Crystals with the rutile structure: mean nearest-neighbour distance and lattice parameter c

This table gives the mean nearest-neighbour distance and lattice parameter c of 14 crystals with the rutile structure. The figures were calculated, using rev-vdW-DF2 within VASP 6.6.1.

\begin{tabular}{lrr}
\hline
crystal & mean nearest-neighbour distance (Å) & c (Å) \\
\hline
IrO2 & 1.9712 & 3.190 \\
MgSi2 & 2.3104 & 5.373 \\
SiO2 & 1.7740 & 2.694 \\
SiSe2 & 2.4343 & 3.620 \\
TeI2 & 3.0141 & 4.088 \\
WO2 & 1.9753 & 2.691 \\
TeCl2 & 2.6518 & 3.739 \\
TeBr2 & 2.8095 & 3.868 \\
CrBr2 & 2.5764 & 3.803 \\
MgGe2 & 2.4395 & 5.253 \\
TiH2 & 1.8097 & 3.073 \\
SeI2 & 2.8300 & 3.896 \\
SiS2 & 2.2437 & 3.339 \\
MnBr2 & 2.6470 & 3.925 \\
\hline
\end{tabular}

Of the crystals listed, TeI2 has the largest mean nearest-neighbour distance (3.0141 Å) and SiO2 the smallest (1.7740 Å). There is a tendency, rather than a strict rule, for a larger lattice parameter c to accompany a larger mean nearest-neighbour distance. One case running against this is MgSi2, whose lattice parameter c (5.373 Å) exceeds that of TeCl2 (3.739 Å) while its mean nearest-neighbour distance (2.3104 Å) is smaller than that of TeCl2 (2.6518 Å). Down the group, the mean nearest-neighbour distance climbs steadily: SiO2 1.7740 Å, SiS2 2.2437 Å, SiSe2 2.4343 Å.